Let's look at 14 crystals that contain barium. We use VASP with mBEEF to calculate their volume per atom, density and band gap, and the table sums them up. We don't compute the mean atomic mass. It follows directly from the chemical formula.

```
crystal,structure,volume per atom (Å³),density (g/cm³),band gap (eV),mean atomic mass (u)
BaCaTa2O6,P4/mmm,13.2,8.01,0.000,64
BaSrTa2O6,P4/mmm,13.4,8.47,0.000,68
BaSrZrPdO6,F-43m,13.4,6.41,1.745,52
BaTa2PbO6,P4/mmm,13.5,9.89,0.000,80
BaTaO3,cubic perovskite,13.7,8.90,0.000,73
BaNbO3,cubic perovskite,13.8,6.71,0.000,56
Ba2NiPtO6,P3m1,14.6,7.08,1.281,62
BaSrPb2O6,Imm2,15.5,7.86,0.389,74
BaSnO3,R-3,16.4,6.15,3.532,61
BaSr5O6,P-62m,17.8,5.21,3.575,56
BaSr2O3,Cmcm,18.4,5.42,3.412,60
BaO,NiAs type,20.7,6.15,3.128,77
BaNa2SiS4,I-42m,24.9,2.83,3.688,42
BaNa2SiSe4,I-42m,28.5,3.84,3.045,66
```

When the volume per atom goes up, the density mostly goes down. One exception shows up with BaTa2PbO6 and BaCaTa2O6: BaTa2PbO6 has the larger volume per atom (13.5 Å³ against 13.2 Å³), and still its density is higher, 9.89 g/cm³ against 8.01 g/cm³.

BaTa2PbO6 wins on density over BaCaTa2O6 despite its larger volume per atom, because its atoms weigh more on average (80 u against 64 u). Density is mean atomic mass divided by volume per atom, and here the mass wins. Of all these crystals, BaCaTa2O6 shows the smallest volume per atom at 13.2 Å³, while BaNa2SiSe4 reaches 28.5 Å³, the largest volume per atom here. We get a mean volume per atom of 13.4 Å³ for the 4 crystals that contain tantalum and 18.4 Å³ for all the others.